Results for crystals that contain palladium, Drude plasma energy, c-axis product of resistivity and mean free path and basal-plane phonon-limited resistivity at 300 K

All 6 crystals that contain palladium in the table were run through the unnamed plane-wave code with r2SCAN to obtain their Drude plasma energy, c-axis product of resistivity and mean free path and basal-plane phonon-limited resistivity at 300 K.

```
crystal,Drude plasma energy (eV),c-axis product of resistivity and mean free path (×10⁻¹⁶ Ω m²),basal-plane phonon-limited resistivity at 300 K (μΩ cm)
PdPt (R-3m),7.657,5.053,9.6
CuPd (R-3m),6.717,11.950,2.9
AgPd (R-3m),6.433,13.530,3.5
AuPd (R-3m),6.006,13.992,4.3
InPd5 (P-62m),4.867,15.083,8.1
TaPd (P4/nmm),4.940,20.599,12.1
```

As a rule, though with exceptions, the Drude plasma energy is lower in crystals whose c-axis product of resistivity and mean free path is larger. Compared with InPd5, TaPd has a larger c-axis product of resistivity and mean free path, 20.599 ×10⁻¹⁶ Ω m² against 15.083 ×10⁻¹⁶ Ω m², and nevertheless a higher Drude plasma energy, 4.940 eV against 4.867 eV. The series CuPd 6.717 eV, AgPd 6.433 eV, AuPd 6.006 eV changes one element down a group, and the Drude plasma energy decreases at each step. Looking down the Drude plasma energy column, the values run from 4.867 eV for InPd5 to 7.657 eV for PdPt.